For 15 iron-doped crystals, the substitution energy and distance to the site's neighbours were computed with MACE-MPA-0 using MACE, and the results are given in the table.

| crystal | crystal structure | defect | substitution energy (eV) | mean distance to neighbours (Å) |
|---|---|---|---|---|
| Re2C | P6_3/mmc | Fe-doped, cell of 24 atoms | 0.7 | 2.04 |
| AlGa2P3 | P3m1 | Fe-doped, cell of 24 atoms | 1.4 | 2.30 |
| MgAl2Cu | Cmcm | Fe-doped, cell of 32 atoms | 0.1 | 2.53 |
| InSb | zinc blende | Fe-doped, cell of 32 atoms | 1.7 | 2.54 |
| Cu3Pt | Cu3Au type | Fe-doped, cell of 32 atoms | 1.3 | 2.60 |
| CoNiSn4 | P4/mmm | Fe-doped, cell of 24 atoms | 0.8 | 2.70 |
| Mn3Ga | Fm-3m | Fe-doped, cell of 32 atoms | -0.1 | 2.54 |
| AlGa2As3 | Imm2 | Fe-doped, cell of 30 atoms | 1.6 | 2.41 |
| MgZnSe2 | P-4m2 | Fe-doped, cell of 32 atoms | 2.6 | 2.48 |
| CdGeP2 | I-42d | Fe-doped, cell of 32 atoms | 0.8 | 2.27 |
| HgPt5P | P4/mmm | Fe-doped, cell of 28 atoms | 0.6 | 2.86 |
| IrS2 | Pa-3 | Fe-doped, cell of 24 atoms | -0.4 | 2.25 |
| AlAgRhRu | F-43m | Fe-doped, cell of 32 atoms | -0.2 | 2.69 |
| B | R-3m | Fe-doped, cell of 48 atoms | 2.1 | 2.06 |
| CoNiSi4 | Pmmn | Fe-doped, cell of 24 atoms | 0.5 | 2.33 |

At 2.6 eV, Fe-doped MgZnSe2 has the highest substitution energy in the table, and Fe-doped IrS2, at -0.4 eV, has the lowest. Knowing the distance to the site's neighbours of a crystal in this table gives little indication of its substitution energy. A similar distance to the site's neighbours, 2.04 Å for Fe-doped Re2C and 2.06 Å for Fe-doped B, does not imply a similar substitution energy here, since the values are 0.7 eV and 2.1 eV. All defects considered are neutral. Their energies are given for atoms exchanged with the pure elements.